Listed below are the mean nearest-neighbour distance, density and band gap of 10 crystals that contain selenium, as calculated with OFR2 in VASP 6.6.1. No calculation is involved in the mean atomic mass. It is fixed by the formula.

| crystal | structure | mean atomic mass (u) | mean nearest-neighbour distance (Å) | density (g/cm³) | band gap (eV) |
|---|---|---|---|---|---|
| HgSe | rock salt | 139.78 | 2.8469 | 10.1 | 0.000 |
| HgSe | wurtzite | 139.78 | 2.6633 | 8.0 | 0.000 |
| HfSe2 | Pca2_1 | 112.14 | 2.6237 | 8.4 | 0.924 |
| Zn2HgSe3 | I2_12_12_1 | 94.71 | 2.5133 | 7.2 | 0.000 |
| Cu3SbSe4 | I-42m | 78.54 | 2.4104 | 5.9 | 0.000 |
| Al2GaCd3As3Se3 | Cm | 76.88 | 2.4773 | 5.1 | 1.055 |
| Cd6SeS5 | P3m1 | 76.14 | 2.5385 | 5.0 | 0.892 |
| AlAgSe2 | P6_3/mmc | 73.20 | 2.4748 | 5.3 | 1.108 |
| ZnSe | P4_2/mnm | 72.18 | 2.4149 | 5.1 | 1.672 |
| MgSe | zinc blende | 51.64 | 2.5549 | 3.3 | 2.976 |

Among the entries, 3 crystals contain mercury. Their band gap averages 0.000 eV, and that of the other crystals 1.232 eV. The mean atomic mass and the band gap tend to move in opposite directions: where the mean atomic mass is higher, the band gap is usually smaller. This does not hold for HfSe2 and Cu3SbSe4. The mean atomic mass of HfSe2 is higher (112.14 u against 78.54 u), but its band gap of 0.924 eV is larger than the 0.000 eV of Cu3SbSe4.